Calculated values for crystals that contain titanium, band gap and mean nearest-neighbour distance

Using WC in SIESTA 5.4.2, we computed the band gap and mean nearest-neighbour distance of 15 crystals that contain titanium. The table summarizes what came out. The mean atomic mass in the table is not a calculated result. It follows directly from the formula.

| crystal | structure | mean atomic mass (u) | band gap (eV) | mean nearest-neighbour distance (Å) |
|---|---|---|---|---|
| Ti3Au | Pm-3n | 85.14 | 0.0 | 2.60 |
| HfTiPb2O6 | P4/mmm | 73.68 | 1.7 | 2.14 |
| Ba4TiSnO8 | C2/m | 60.28 | 2.8 | 2.20 |
| Ba3HfTi2O9 | P-3m1 | 55.35 | 2.1 | 2.16 |
| TiCo | CsCl type | 53.40 | 0.0 | 2.55 |
| TiTaO4 | Cmmm | 48.80 | 0.0 | 2.00 |
| BaSrTiSnO6 | Pmmm | 48.75 | 2.3 | 2.15 |
| BaTiO3 | R-3 | 46.64 | 3.5 | 2.05 |
| BaSrZrTiO6 | Pmmm | 46.00 | 2.2 | 2.16 |
| ZrTiS4 | Cmmm | 44.56 | 0.0 | 2.43 |
| BaSrTiVO6 | Pmmm | 41.98 | 0.0 | 2.10 |
| BaCaTi2O6 | Fm-3m | 36.91 | 1.8 | 2.12 |
| SrTiO3 | I4/mcm | 36.70 | 1.9 | 2.10 |
| TiVN2 | C2/m | 31.71 | 0.0 | 2.02 |
| TiGeO4 | Cmmm | 30.75 | 1.1 | 1.92 |

No clear trend links mean atomic mass to band gap in this set of crystals. Group the rows into the 11 crystals that contain oxygen and the rest. The first group has a mean band gap of 1.8 eV, the second a mean of 0.0 eV.